Elastic constant C12, band gap and elastic constant C11 of crystals that contain cadmium

Here are 7 crystals that contain cadmium with their elastic constant C12, band gap and elastic constant C11, all calculated with PW91 in VASP.

```
crystal                     C12 (GPa)  band gap (eV)  C11 (GPa)
Cd2AsH (P4/mmm)                 71.60           0.00      71.01
YCd3 (Fm-3m)                    52.10           0.00      73.38
RbCdCl3 (cubic perovskite)      18.32           1.75      55.57
CsCdCl3 (cubic perovskite)      18.76           1.70      53.77
Li3Cd (Fm-3m)                   21.89           0.00      25.98
KCdCl3 (cubic perovskite)       18.18           1.78      56.62
CdS (zinc blende)               48.07           1.02      67.46
```

With one element going down a group (KCdCl3 1.78 eV, RbCdCl3 1.75 eV, CsCdCl3 1.70 eV), the band gap falls step by step. As a rule, though not a strict one, a crystal with a higher elastic constant C12 has a smaller band gap. CdS and Li3Cd go against this: CdS has the higher elastic constant C12 (48.07 GPa against 21.89 GPa), yet its band gap is larger, 1.02 eV against 0.00 eV. The mean band gap is 1.74 eV among the crystals that contain chlorine (there are 3) and 0.26 eV among the others. Calculations with PW91 usually give band gaps that are smaller than measured.